Below are 15 crystals with the half-Heusler structure. The columns give their Fermi velocity, maximum atomic spin moment and density of states near the Fermi level. These values come from PBE calculations in CP2K 2026.2.

| crystal | mean Fermi velocity (×10⁵ m/s) | max. spin moment of an atom (μB) | DOS within 0.2 eV of the Fermi level (states/eV per atom) |
|---|---|---|---|
| NiMoSi | 1.8 | 0.000 | 1.94 |
| MnCuSb | 6.0 | 4.542 | 0.41 |
| MnGaPt | 4.0 | 4.217 | 0.85 |
| MnPtP | 5.3 | 4.157 | 0.34 |
| CuClF | 0.8 | 0.555 | 1.41 |
| MnPdSb | 7.5 | 4.440 | 0.33 |
| MnNiSb | 7.2 | 4.100 | 0.29 |
| VPtSi | 1.6 | 1.215 | 0.76 |
| MnPtSb | 6.6 | 4.460 | 0.35 |
| MnAuSi | 9.3 | 4.213 | 0.22 |
| VNiSi | 1.3 | 1.001 | 1.30 |
| MnAuSn | 8.3 | 4.444 | 0.30 |
| MnIrSb | 4.2 | 3.770 | 0.56 |
| HfCoSi | 1.7 | 0.289 | 1.58 |
| MnPtAs | 6.2 | 4.259 | 0.30 |

Crystals with a larger maximum atomic spin moment mostly have a higher Fermi velocity as well. This is a tendency, not a strict rule. An exception: MnCuSb has a maximum atomic spin moment of 4.542 μB, above the 4.213 μB of MnAuSi. Its Fermi velocity, 6.0 ×10⁵ m/s, is lower than the 9.3 ×10⁵ m/s of MnAuSi. The maximum atomic spin moment ranges from 0.000 μB to 4.542 μB. The low end is NiMoSi. The high end is MnCuSb. The mean maximum atomic spin moment is 4.260 μB for the 10 crystals that contain manganese. It is 0.612 μB for the others.